**Table of density of states near the Fermi level and maximum atomic spin moment for films with (001) faces**

Consider 9 films with (001) faces. For each of them, density of states near the Fermi level and maximum atomic spin moment were calculated with LDA, using GPAW 26.7.0, and the results are collected in the table.

```
crystal          crystal structure                     film  DOS within 0.2 eV of the Fermi level (states/eV per atom)  max. spin moment of an atom (μB)
FeNi4(001)                    Immm                    6.1 Å                                                        1.8                              2.43
CoNi2CuPt2(001)                  –  12 Å, Co at the surface                                                        1.4                              1.69
Co3Cu2(001)                   Immm                   12.1 Å                                                        1.2                              1.67
Ni2CuAg(001)                     –   8 Å, Ag at the surface                                                        1.1                              0.35
Co4Cu(001)                    Immm                    6.1 Å                                                        1.0                              1.74
Ti4CuSi3(001)                    –  10 Å, Cu at the surface                                                        1.0                              0.14
Ti4AlSi3(001)                    –  10 Å, Al at the surface                                                        0.9                              0.30
MnSi(001)                    P2_13                    6.7 Å                                                        0.7                              2.38
MnSe(001)                rock salt                   12.8 Å                                                        0.7                              3.76
```

Plotted against each other, density of states near the Fermi level and maximum atomic spin moment would show no clear trend in this table. The maximum atomic spin moment ranges from 0.14 μB for Ti4CuSi3(001) up to 3.76 μB for MnSe(001).